### Band gap, formation energy, density and mean nearest-neighbour distance of crystals of space group C2/m that contain fluorine

For 17 crystals of space group C2/m that contain fluorine I computed the band gap, formation energy, density and mean nearest-neighbour distance using PBEsol as implemented in VASP. The values are collected below.

\begin{tabular}{lrrrr}
\hline
crystal & band gap (eV) & formation energy (eV/atom) & density (g/cm³) & mean nearest-neighbour distance (Å) \\
\hline
Li6H5F & 3.7 & -0.86 & 1.14 & 1.987 \\
Mg3CdH2F6 & 4.9 & -2.44 & 3.46 & 1.924 \\
Mg3ZnF8 & 5.6 & -3.25 & 3.62 & 1.991 \\
Mg3CdF8 & 5.2 & -3.20 & 3.92 & 2.005 \\
Li4AgF5 & 2.7 & -2.51 & 3.93 & 1.996 \\
CsCrF3 & 0.6 & -2.40 & 4.14 & 2.143 \\
Ba4P2ClF & 1.0 & -1.81 & 4.37 & 3.137 \\
BaSr3F8 & 6.8 & -3.95 & 4.55 & 2.504 \\
Sr3CdF8 & 4.9 & -3.50 & 4.79 & 2.412 \\
Mg3HgF8 & 3.3 & -2.99 & 4.83 & 2.009 \\
InCuF4 & 0.2 & -1.92 & 5.04 & 2.045 \\
Zn3CdF8 & 3.0 & -2.25 & 5.11 & 2.042 \\
Sr3PbF8 & 5.0 & -3.56 & 5.30 & 2.499 \\
LiAgF & 0.0 & -1.59 & 5.33 & 2.145 \\
LiAgF2 & 1.8 & -1.95 & 5.41 & 2.017 \\
Sb4N3F3 & 0.2 & -0.62 & 6.34 & 2.186 \\
Cd2HgF6 & 2.0 & -1.92 & 7.39 & 2.340 \\
\hline
\end{tabular}

On the whole, the formation energy is lower where the band gap is larger. An exception I find is Li6H5F, whose band gap (3.7 eV) is larger than that of CsCrF3 (0.6 eV) while its formation energy (-0.86 eV/atom) is higher than that of CsCrF3 (-2.40 eV/atom). The largest band gap here belongs to BaSr3F8, at 6.8 eV. At the other end is LiAgF, with 0.0 eV.